For 10 crystals of space group P6_3mc, the band gaps were calculated with PW91 using GPAW. The results are collected in the following table. Prior to these calculations, all structures had been relaxed using PBE+D3(BJ). The column for mean atomic mass requires no calculation of the kind described above. It is determined by the formula.

```
crystal  band gap (eV)  mean atomic mass (u)
TiSeS            0.000                    53
SnSeS            0.609                    77
YTeCl            1.407                    84
TiTeSe           0.000                    85
InTeCl           0.619                    93
HfSeS            0.567                    97
MoTeSe           0.550                   101
BiTeCl           1.161                   124
WTeSe            0.691                   130
ReTeSe           0.000                   131
```

For these crystals, knowing the band gap gives little indication of the mean atomic mass. Of the crystals in the table, 7 contain selenium. Their mean band gap is 0.345 eV, while that of the other crystals is 1.062 eV.